# Table of effective electron mass and formation energy for crystals that contain oxygen

Each row of the table is one of 18 crystals that contain oxygen. The columns give effective electron mass and formation energy, calculated with PBEsol and the program VASP.

| crystal | structure | electron mass (mₑ) | formation energy (eV/atom) |
|---|---|---|---|
| Y2HfO5 | Cmcm | 0.511 | −3.675 |
| ScTaNbAlO8 | Cm | 1.152 | −3.078 |
| CaTi2SnO6 | Fm-3m | 0.577 | −2.764 |
| RbK2Ta3B2O12 | Amm2 | 0.542 | −2.713 |
| ScAl4Ga2InO12 | P1 | 0.344 | −2.668 |
| NaLi3Nb4O12 | R3 | 1.330 | −2.648 |
| Y2AsPO8 | I-42d | 0.856 | −2.595 |
| Sc7Ga5Ge6O30 | P1 | 0.406 | −2.485 |
| Sr4SeO3 | Pm-3m | 0.449 | −2.311 |
| TaNb2AsO10 | P4mm | 0.376 | −2.241 |
| TaSbO5 | P1 | 0.494 | −2.120 |
| MgZnO2 | I4_1/amd | 0.270 | −2.111 |
| Si4GeSn2PbO16 | Cm | 0.306 | −2.047 |
| Mg3Zn4O7 | Imm2 | 0.245 | −2.003 |
| Li4H4SeSO10 | P1 | 1.112 | −1.571 |
| Cd2GeSnO6 | R3 | 0.156 | −1.480 |
| CdSn5O6 | Cm | 0.269 | −1.198 |
| Li5SbO | F-43m | 0.133 | −0.921 |

Next we compare the effective electron mass with the formation energy. Crystals with a larger effective electron mass mostly have a lower formation energy. An example against the trend is Li4H4SeSO10 compared with ScAl4Ga2InO12. With 1.112 mₑ against 0.344 mₑ, Li4H4SeSO10 has the larger effective electron mass. Its formation energy, however, is higher: −1.571 eV/atom against −2.668 eV/atom. The highest formation energy in the table belongs to Li5SbO, at −0.921 eV/atom. The lowest belongs to Y2HfO5, at −3.675 eV/atom.